Calculated density of states near the Fermi level and volume per atom of crystals of space group C2/m

The table below lists 10 crystals of space group C2/m with their density of states near the Fermi level and volume per atom, all calculated with PBEsol in GPAW.

```
crystal,DOS within 0.2 eV of the Fermi level (states/eV per atom),volume per atom (Å³)
Ag2Au3Sn,0.23,17.99
TaWSi4,0.24,13.92
Al3Cu4,0.25,12.88
NbWSi4,0.26,13.92
Cu3Ag,0.29,12.86
TaNbC2,0.35,10.97
Zn2Al3,0.36,15.53
Al7Cu,0.38,15.50
Al6In,0.40,17.63
Ta2Mo3,0.54,16.16
```

There is no clear trend between the density of states near the Fermi level and the volume per atom here. The extremes of the volume per atom are Ag2Au3Sn at 17.99 Å³ and TaNbC2 at 10.97 Å³.